# Crystals that contain chlorine: mean nearest-neighbour distance, density and formation energy

Calculated with r2SCAN+D3(BJ) in the unnamed code: mean nearest-neighbour distance, density and formation energy for 18 crystals that contain chlorine. The mean atomic mass column comes from the formula, not from the calculations.

| crystal | structure | mean nearest-neighbour distance (Å) | density (g/cm³) | formation energy (eV/atom) | mean atomic mass (u) |
|---|---|---|---|---|---|
| Sb2H2C9S2Cl2 | P-1 | 1.48 | 2.763 | 0.19 | 28.7 |
| As2H2C9S2Cl2 | P-1 | 1.46 | 2.422 | 0.14 | 23.2 |
| C4S3Cl4 | P-1 | 1.66 | 2.083 | −0.02 | 26.0 |
| Au5HCl4 | I4/mmm | 2.19 | 7.927 | −0.03 | 112.8 |
| Zn6Bi3BrCl2 | P31m | 2.64 | 5.626 | −0.20 | 97.5 |
| PdH12C12N2Cl4 | P-1 | 1.30 | 2.034 | −0.24 | 14.0 |
| Zn6Sb3BrCl2 | P31m | 2.57 | 4.602 | −0.32 | 75.7 |
| Zn6As3BrCl2 | P31m | 2.41 | 4.440 | −0.50 | 64.0 |
| Ag4Br3Cl | P-43m | 2.62 | 5.082 | −0.52 | 88.3 |
| Zn6P3BrCl2 | P31m | 2.33 | 3.926 | −0.55 | 53.0 |
| Lu2Bi2AsCl | P3m1 | 2.92 | 8.593 | −0.75 | 146.4 |
| Cu2GeCl6 | R-3 | 2.23 | 3.610 | −0.81 | 45.8 |
| Li5NCl2 | R-3m | 2.16 | 1.897 | −1.34 | 15.0 |
| ZnCdCl4 | C2/m | 2.50 | 3.862 | −1.39 | 53.3 |
| CdCl2 | CdI2 type | 2.64 | 4.086 | −1.41 | 61.1 |
| YZrCl2 | R3m | 2.69 | 4.173 | −1.62 | 62.8 |
| Na6CdCl8 | Fm-3m | 2.71 | 2.594 | −2.02 | 35.6 |
| BaBiClO2 | Cmcm | 2.50 | 6.353 | −2.29 | 82.8 |

Lu2Bi2AsCl has the largest mean nearest-neighbour distance at 2.92 Å. PdH12C12N2Cl4 has the smallest mean nearest-neighbour distance at 1.30 Å. On the whole, mean nearest-neighbour distance follows mean atomic mass: the higher the mean atomic mass, the larger the mean nearest-neighbour distance, with exceptions. Au5HCl4 and Na6CdCl8 go against this: Au5HCl4 has the higher mean atomic mass (112.8 u against 35.6 u) but the smaller mean nearest-neighbour distance (2.19 Å against 2.71 Å).